**Minimum direct gap, electron affinity, mean nearest-neighbour distance and ionisation energy for a set of films with (010) faces that contain tellurium**

For 9 films with (010) faces that contain tellurium I computed minimum direct gap, electron affinity, mean nearest-neighbour distance and ionisation energy at the PBE level in VASP 6.6.1. The table gives the values.

<table>
<tr><th>crystal</th><th>crystal structure</th><th>film</th><th>minimum direct gap (eV)</th><th>electron affinity (eV)</th><th>mean nearest-neighbour distance (Å)</th><th>ionisation energy (eV)</th></tr>
<tr><td>Ge2Sb2Te5(010)</td><td>Cm</td><td>12.2 Å</td><td>0.59</td><td>4.05</td><td>2.80</td><td>4.580</td></tr>
<tr><td>BiSb3Te4S2(010)</td><td>Cm</td><td>6.3 Å</td><td>0.22</td><td>4.51</td><td>2.70</td><td>4.729</td></tr>
<tr><td>Ge2Sn2Te3Se(010)</td><td>Cm</td><td>6.5 Å</td><td>0.77</td><td>4.15</td><td>2.73</td><td>4.793</td></tr>
<tr><td>Ga2Te3(010)</td><td>Cc</td><td>6.4 Å</td><td>0.86</td><td>4.41</td><td>2.60</td><td>4.966</td></tr>
<tr><td>Sb4Te5Se(010)</td><td>Cm</td><td>4.2 Å</td><td>1.51</td><td>3.52</td><td>2.74</td><td>5.002</td></tr>
<tr><td>Hg3TeSe2(010)</td><td>Imm2</td><td>6.8 Å</td><td>0.50</td><td>4.62</td><td>2.69</td><td>5.124</td></tr>
<tr><td>Mg2CdHgTe4(010)</td><td>Cm</td><td>11.7 Å</td><td>1.45</td><td>3.99</td><td>2.80</td><td>5.444</td></tr>
<tr><td>Zn3TeSeS(010)</td><td>Cm</td><td>4.1 Å</td><td>2.53</td><td>3.24</td><td>2.36</td><td>5.774</td></tr>
<tr><td>Mg2TeS(010)</td><td>Cm</td><td>4.3 Å</td><td>3.02</td><td>3.02</td><td>2.47</td><td>6.024</td></tr>
</table>

The largest value of minimum direct gap in this set, 3.02 eV, is that of Mg2TeS(010). The smallest, 0.22 eV, is that of BiSb3Te4S2(010). Sorting by minimum direct gap shows a tendency: the crystals with a larger minimum direct gap mostly have a smaller electron affinity. This does not hold for Ga2Te3(010) and Ge2Sb2Te5(010). Although Ga2Te3(010) has the larger minimum direct gap (0.86 eV against 0.59 eV), its electron affinity of 4.41 eV is larger than that of Ge2Sb2Te5(010), 4.05 eV. I separated the 3 crystals that contain sulfur from the rest. Their mean minimum direct gap is 1.92 eV, that of the rest 0.95 eV.